The effective hole mass and effective electron mass given here for 6 crystals that contain tellurium were obtained by calculation, with LAK as the method and VASP as the code. Before these calculations, the crystal structures had been relaxed with a different method, HSE06. The mean atomic mass listed here is derived from the formula, not computed by the workflow.

```
crystal      structure  hole mass (mₑ)  electron mass (mₑ)  mean atomic mass (u)
MgHg2PbTe4         R3m            0.19               0.097                 142.9
ZnHg2PbTe4         R3m            0.20               0.110                 148.0
BeHg2PbTe4         R3m            0.23               0.405                 141.0
CdAg2SnTe3S         Cm            0.28               0.096                 107.7
Cd4Te2SeS           Cm            0.34               0.125                 102.0
Ag3TeC3S2N3         Cm            0.69               0.516                  49.4
```

In general, a larger effective hole mass goes along with a lower mean atomic mass in these crystals, with some exceptions. The tendency does not hold for ZnHg2PbTe4 and MgHg2PbTe4. Here the crystal with the larger effective hole mass is ZnHg2PbTe4 (0.20 mₑ against 0.19 mₑ), but the mean atomic mass of ZnHg2PbTe4 (148.0 u) is higher than that of MgHg2PbTe4 (142.9 u). Averaged over the 3 crystals that contain lead, the effective hole mass is 0.21 mₑ. For the rest of the table the mean is 0.44 mₑ. Of the crystals in the table, Ag3TeC3S2N3 has the largest effective hole mass, at 0.69 mₑ, and MgHg2PbTe4 the smallest effective hole mass, at 0.19 mₑ.